**Crystals of three elements: bulk modulus, formation energy and longitudinal speed of sound**

Using MACE 0.3.16 with MACE-MPA-0, we calculated the bulk modulus, formation energy and longitudinal speed of sound of 9 crystals of three elements. The table summarises these values.

| crystal | structure | bulk modulus (GPa) | formation energy (eV/atom) | longitudinal speed of sound (km/s) |
|---|---|---|---|---|
| Y2Mg3As4 | P-43m | 51.5 | -0.700 | 4.465 |
| Al3Rh2Ir | P-3m1 | 219.6 | -1.057 | 6.071 |
| Ca4CdO5 | Immm | 106.2 | -2.721 | 6.813 |
| Co4Ag3Pd | R-3m | 144.9 | 0.370 | 4.779 |
| In3AgAu | C2 | 45.9 | -0.076 | 2.463 |
| In3Cu3Sb2 | Pmm2 | 48.6 | 0.088 | 3.036 |
| MnMo2Si | Heusler | 215.0 | -0.149 | 5.663 |
| La3Au3As4 | I-43d | 71.9 | -0.932 | 3.418 |
| Ba3CdO4 | Pm-3m | 68.1 | -2.139 | 4.348 |

Crystals with a higher longitudinal speed of sound mostly have a higher bulk modulus as well, although this is a tendency rather than a strict rule. An exception appears with Y2Mg3As4 and La3Au3As4. The bulk modulus of Y2Mg3As4 is lower (51.5 GPa, against 71.9 GPa for La3Au3As4), even though Y2Mg3As4 has the higher longitudinal speed of sound (4.465 km/s, against 3.418 km/s). For the bulk modulus, the two extremes are Al3Rh2Ir, at 219.6 GPa, and In3AgAu, at 45.9 GPa.